Crystals that contain selenium: calculated volume per atom and band gap

Below we give the volume per atom and band gap for 9 crystals that contain selenium, as calculated with PBEsol+SOC in VASP 6.6.1.

\begin{tabular}{lrrr}
\hline
crystal & structure & volume per atom (Å³) & band gap (eV) \\
\hline
ZrSe & WC type & 19.46 & 0.00 \\
HfSe & WC type & 18.75 & 0.00 \\
HfSe2 & P4\_2/nmc & 22.88 & 0.00 \\
Mg4As2Se & P-6m2 & 27.09 & 0.46 \\
VSe & WC type & 15.01 & 0.00 \\
CdSe & rock salt & 22.42 & 0.00 \\
SnPbSe2 & R-3m & 27.18 & 0.31 \\
SnSe & rock salt & 26.28 & 0.19 \\
MgSe & wurtzite & 26.15 & 2.42 \\
\hline
\end{tabular}

A larger volume per atom mostly goes with a larger band gap in this set. Compared with MgSe, SnPbSe2 has a larger volume per atom (27.18 Å³ against 26.15 Å³), yet a smaller band gap (0.31 eV against 2.42 eV), contrary to the trend.